Crystals of space group P-6m2: calculated formation energy and density of states near the Fermi level

Calculations with r2SCAN+D3(BJ) in VASP 6.6.1 supplied the formation energy and density of states near the Fermi level shown here for 7 crystals of space group P-6m2. Mean atomic mass is not a calculated result but follows from the chemical formula.

\begin{tabular}{lrrr}
\hline
crystal & formation energy (eV/atom) & DOS within 0.2 eV of the Fermi level (states/eV per atom) & mean atomic mass (u) \\
\hline
TaReTe2S2 & -0.56 & 0.73 & 114.41 \\
NbPtSe2S2 & -0.60 & 0.69 & 85.01 \\
TaAlSe4 & -0.66 & 0.97 & 87.30 \\
YTaSe4 & -1.02 & 1.07 & 97.62 \\
HfWS4 & -1.23 & 0.20 & 81.76 \\
Ti2WS6 & -1.24 & 0.28 & 52.44 \\
TaNbS4 & -1.26 & 0.82 & 67.02 \\
\hline
\end{tabular}

Values of formation energy range from -1.26 eV/atom for TaNbS4 up to -0.56 eV/atom for TaReTe2S2. Formation energy and mean atomic mass tend to rise together here: where the formation energy is higher, the mean atomic mass is usually higher too. Consider NbPtSe2S2 and YTaSe4. Although the formation energy of NbPtSe2S2 is higher (-0.60 eV/atom against -1.02 eV/atom), its mean atomic mass is lower: 85.01 u against 97.62 u. Averaged over the 3 crystals that contain selenium, the formation energy is -0.76 eV/atom. For the rest, it is -1.07 eV/atom.